### Crystals that contain magnesium compared by minimum direct gaps

The following table gives calculated minimum direct gaps for 12 crystals that contain magnesium. The calculations used revTPSS and were carried out in VASP 6.6.1. The structures used here were first relaxed with PBEsol. The tabulated values were then calculated on those fixed structures. Unlike the other columns, the mean atomic mass needs no calculation, since the formula alone determines it.

| crystal | structure | minimum direct gap (eV) | mean atomic mass (u) |
|---|---|---|---|
| Mg2ZnCdO4 | P4/mmm | 2.3 | 36.30 |
| MgSiP2 | Pna2_1 | 2.0 | 28.58 |
| LaMg2SbO6 | R-3 | 3.9 | 40.53 |
| MgCd5O6 | P31m | 0.2 | 56.86 |
| MgSiN2 | P3m1 | 1.6 | 20.10 |
| MgZn4S5 | R3m | 2.5 | 44.61 |
| Mg2ZrHfO6 | I4/m | 2.1 | 41.43 |
| CaMgSO | R3m | 2.2 | 28.11 |
| Mg2ZrHfO6 | P4/mmm | 1.1 | 41.43 |
| MgZn3O4 | Pm | 1.2 | 35.56 |
| MgZnO2 | P3m1 | 1.7 | 30.42 |
| Mg2Zn3Cd3O8 | P3m1 | 0.3 | 44.37 |

There is no clear connection here between mean atomic mass and minimum direct gap. The minimum direct gap spans a range from 0.2 eV for MgCd5O6 up to 3.9 eV for LaMg2SbO6.

With almost equal mean atomic mass, 44.61 u for MgZn4S5 and 44.37 u for Mg2Zn3Cd3O8, the two crystals still differ clearly in minimum direct gap, at 2.5 eV and 0.3 eV. Averaged over the 3 crystals that contain cadmium, the minimum direct gap is 0.9 eV, compared with 2.0 eV for the remaining crystals.